Computed density and mean nearest-neighbour distance for a set of crystals that contain selenium

Using MACE 0.3.16 at the MACE-MPA-0 level, we calculated the density and mean nearest-neighbour distance of 11 crystals that contain selenium. The results are tabulated below. Note on the mean atomic mass: it follows from the composition and is not an output of the calculations.

\begin{tabular}{lrrrr}
\hline
crystal & structure & density (g/cm³) & mean nearest-neighbour distance (Å) & mean atomic mass (u) \\
\hline
Mg3SeS2 & P-3m1 & 3.2 & 2.646 & 36.0 \\
SiSe2 & C2 & 3.2 & 2.314 & 62.0 \\
Mg2CdSe2S & Cmc2\_1 & 3.6 & 2.532 & 58.5 \\
Cd5SeS4 & Cm & 4.7 & 2.587 & 76.9 \\
Zn2CdSe3 & P3m1 & 5.2 & 2.517 & 80.0 \\
CuSbSe2 & Pnma & 5.8 & 2.480 & 85.8 \\
Ge2BiSbTe2Se3 & Cm & 5.9 & 2.698 & 107.6 \\
Hg6SeS5 & P3m1 & 7.2 & 2.608 & 120.2 \\
AlAuTeSe & P4/nmm & 7.6 & 2.635 & 107.6 \\
Lu4ZrSe4O4 & C2/m & 7.9 & 2.355 & 90.1 \\
TaSeN & P2\_1/c & 10.2 & 2.228 & 91.3 \\
\hline
\end{tabular}

There is a broad tendency for a higher density to go with a higher mean atomic mass. Compare TaSeN with Hg6SeS5: the former has the higher density, at 10.2 g/cm³ against 7.2 g/cm³, but its mean atomic mass of 91.3 u is lower than the 120.2 u of Hg6SeS5. The heavier atoms of Hg6SeS5 are outweighed by the space they occupy: the volume per atom is 27.77 Å³ for Hg6SeS5 and 14.85 Å³ for TaSeN. This is why Hg6SeS5 is less dense than TaSeN.